The table below lists the ionisation energy and band gap of 7 films that contain carbon, all calculated with PBE+D3 in VASP 6.6.1. The crystal structures were relaxed beforehand with PBE, a different method from the one used for these values.

| crystal | crystal structure | film | ionisation energy (eV) | band gap (eV) |
|---|---|---|---|---|
| Si3SnC4(11-20) | P3m1 | 8.1 Å | 4.94 | 0.29 |
| Si2PbC3(100) | Imm2 | 6.5 Å | 5.05 | 0.31 |
| Si4GeC3(010) | Cm | 8.1 Å | 4.77 | 0.54 |
| Si3C(11-20) | R3m | 3.4 Å | 5.02 | 0.79 |
| Si2GeC(11-20) | R3m | 3.6 Å | 5.01 | 0.88 |
| SiC(10-10) | P6_3mc | 5.4 Å, H-capped | 5.10 | 3.16 |
| SiCO4(110) | C222_1 | 9.0 Å | 9.03 | 4.70 |

The ionisation energy spans the range from 4.77 eV for Si4GeC3(010) to 9.03 eV for SiCO4(110). A higher ionisation energy is usually found in the crystals with a larger band gap, although not in every case. The tendency does not hold for Si2GeC(11-20) and Si2PbC3(100). The band gap of Si2GeC(11-20) is larger, 0.88 eV compared with 0.31 eV, but its ionisation energy, 5.01 eV, is lower than that of Si2PbC3(100), 5.05 eV.